Computed values of Young's modulus, bulk modulus and minimum optical phonon frequency for crystals that contain copper

Listed below are 10 crystals that contain copper with their Young's modulus, bulk modulus and minimum optical phonon frequency, as computed with MACE-MPA-0 in MACE.

\begin{tabular}{lrrr}
\hline
crystal & Young's modulus (GPa) & bulk modulus (GPa) & min. optical phonon at Γ (cm⁻¹) \\
\hline
CuHgTeS (P-4m2) & 23 & 47 & 15.3 \\
SrCuSO (Cmcm) & 72 & 54 & 49.5 \\
ZrTiCu2 (P4/mmm) & 76 & 106 & 95.0 \\
SrMgCuP2 (P3m1) & 82 & 54 & 89.4 \\
Al3Ni2Cu (P4mm) & 97 & 142 & 126.9 \\
Li4CoCuO4 (P2/m) & 118 & 82 & 103.3 \\
ScCuSO (Pmm2) & 120 & 93 & 103.0 \\
Cu5W (R-3c) & 144 & 183 & 58.4 \\
NiCu2Pt (C2/m) & 178 & 176 & 96.4 \\
Nb6CoCu (Pm-3) & 180 & 176 & 120.8 \\
\hline
\end{tabular}

Nb6CoCu has the highest Young's modulus in the table, 180 GPa. The lowest value, 23 GPa, belongs to CuHgTeS. Where the Young's modulus is higher, the bulk modulus is mostly higher too. Li4CoCuO4 departs from this tendency: its Young's modulus is higher than that of ZrTiCu2 (118 GPa against 76 GPa), yet its bulk modulus is lower (82 GPa against 106 GPa). For the 3 crystals that contain sulfur, the Young's modulus averages 72 GPa. The remaining crystals average 125 GPa.